Using GPAW 26.7.0 at the PBEsol+D3(BJ) level, I obtained the band gaps for 18 crystals that contain magnesium, as tabulated below. The geometries come from an earlier relaxation with PBEsol, not from the method used for the properties. The column of mean atomic masses reflects only the composition given by each formula, not the calculations. I note that PBEsol+D3(BJ) typically underestimates band gaps relative to measurement. These calculations do not show whether all of these crystals can be made, and some of them exist only on paper.

| crystal | band gap (eV) | mean atomic mass (u) |
|---|---|---|
| LiMgF3 (Cmcm) | 7.21 | 18 |
| Mg2CdHgTe4 (Cm) | 1.00 | 109 |
| MgSiAs2 (I-42d) | 1.11 | 51 |
| MgBC (P-6m2) | 0.00 | 16 |
| MgSiO3 (Cm) | 1.68 | 20 |
| MgZnO2 (Pmc2_1) | 2.03 | 30 |
| Li2Mg2CO (R3m) | 0.00 | 15 |
| MgZnCdO3 (Cm) | 0.80 | 42 |
| MgZnCdO3 (P3m1) | 1.03 | 42 |
| MgAl4CdO8 (F-43m) | 3.50 | 27 |
| MgAg2SiTe4 (I-42m) | 0.50 | 97 |
| SrMg2 (P6_3/mmc) | 0.00 | 45 |
| CaMgSi (Pnma) | 0.00 | 31 |
| Mg2Ag2CO (R3m) | 0.00 | 49 |
| MgZn2CdO4 (P3m1) | 0.35 | 41 |
| MgBeCd2Te4 (P3m1) | 1.19 | 96 |
| CaMg2As2 (P-3m1) | 1.15 | 48 |
| Mg8Se5S3 (I4/mmm) | 1.96 | 43 |

Within this table, the mean atomic mass and the band gap appear to be unrelated.